Substitution energy, maximum atomic spin moment and gap between filled and empty levels of point defects in crystals that contain bromine

The substitution energy, maximum atomic spin moment and gap between filled and empty levels of 8 point defects in crystals that contain bromine fill the table below. None of these numbers is measured. VASP 6.6.1 computes them all with PBE.

```
crystal    crystal structure                                                            defect  substitution energy (eV)  max. spin moment of an atom (μB)  gap between filled and empty levels (eV)
Cs2ZnBr4                Pnma                                        Te-doped, cell of 28 atoms                       2.5                             0.425                                       0.5
BeBr2                 P3_121                                         B-doped, cell of 27 atoms                       4.3                             0.394                                       1.6
Ti2Br3Cl3                  –                                 Ru-doped, sheet, cell of 32 atoms                       3.5                             0.853                                       0.0
AuBr                    Fddd  S-doped, +2% biaxial strain in the (110) plane, cell of 32 atoms                       0.9                             0.377                                       0.3
CsK3Br4                Im-3m                                        Te-doped, cell of 32 atoms                       3.0                             0.414                                       0.2
Li4Br3Cl               Pm-3m                                        Te-doped, cell of 32 atoms                       3.1                             0.394                                       0.4
Rb3BrCl2               P-6m2                                         S-doped, cell of 24 atoms                       3.1                             0.501                                       0.0
NaBr               rock salt                                        Se-doped, cell of 32 atoms                       2.9                             0.461                                       0.0
```

Crystals with a larger gap between filled and empty levels mostly have a smaller maximum atomic spin moment. Compare Te-doped Cs2ZnBr4 with S-doped AuBr. The gap between filled and empty levels is larger for Te-doped Cs2ZnBr4, 0.5 eV against 0.3 eV, and still the maximum atomic spin moment of Te-doped Cs2ZnBr4 is larger: 0.425 μB against 0.377 μB.

The defect energies apply to neutral defects and count atoms as exchanged with the pure elements.